# Electron affinity, minimum direct gap and ionisation energy of films with (010) faces

Below are electron affinity, minimum direct gap and ionisation energy of 10 films with (010) faces. All values were calculated with PBE using CP2K. All geometries come from a prior relaxation with r2SCAN.

```
crystal          crystal structure    film  electron affinity (eV)  minimum direct gap (eV)  ionisation energy (eV)
OsP2(010)                     Pnnm  14.7 Å                   4.867                     0.64                    5.39
Ga2InAs3(010)               Cmc2_1   7.1 Å                   3.866                     1.09                    4.95
ScInN2(010)                   Pmmn   9.2 Å                   2.713                     1.82                    4.08
Ta2O5(010)                    Cmmm   6.6 Å                   3.684                     2.98                    5.55
Sr3P4(010)                    Fdd2   4.3 Å                   1.871                     1.36                    3.23
KCSN(010)                     Pbcm  16.4 Å                   1.759                     4.21                    5.93
LuScAlN3(010)                 Imm2   9.0 Å                   2.887                     0.62                    3.50
ScAlIn2N4(010)                  Cm   8.5 Å                   3.640                     1.20                    4.83
ZrHfO4(010)                   Pmmn   3.5 Å                   2.590                     3.75                    6.28
Li3Al2GaO6(010)               C2/m  12.8 Å                   2.526                     3.51                    6.03
```

The minimum direct gap is largest for KCSN(010) at 4.21 eV and smallest for LuScAlN3(010) at 0.62 eV. Where the minimum direct gap is larger, the ionisation energy is usually higher too. ScInN2(010) and OsP2(010) go against this: ScInN2(010) has the larger minimum direct gap (1.82 eV against 0.64 eV), yet its ionisation energy is lower, 4.08 eV against 5.39 eV.